**Formation energies of crystals that contain germanium**

For 9 crystals that contain germanium, the table gives the formation energies as calculated with PBE in GPAW 26.7.0. Mean atomic masses come straight from the formula, not from the calculations.

| crystal | structure | formation energy (eV/atom) | mean atomic mass (u) |
|---|---|---|---|
| Ge2Sb2Te4S | Cm | -0.07 | 103.5 |
| SrZnPdGe2 | I-4m2 | -0.55 | 80.9 |
| SiGeO4 | P6_3 | -2.09 | 27.5 |
| Ta2V2Si7Ge | Imm2 | -0.34 | 61.1 |
| Si8Ge3Sn | Cm | 0.06 | 46.8 |
| CoMoSiGe | Pmm2 | -0.10 | 63.9 |
| Ge3Pb | P6_3mc | 0.18 | 106.3 |
| W3SiGe5 | Fmm2 | 0.01 | 104.8 |
| GeSnC14 | Imm2 | 0.99 | 22.5 |

Of all the crystals listed, GeSnC14 has the highest formation energy (0.99 eV/atom) and SiGeO4 the lowest (-2.09 eV/atom). The mean atomic mass and the formation energy show no clear relation in this table.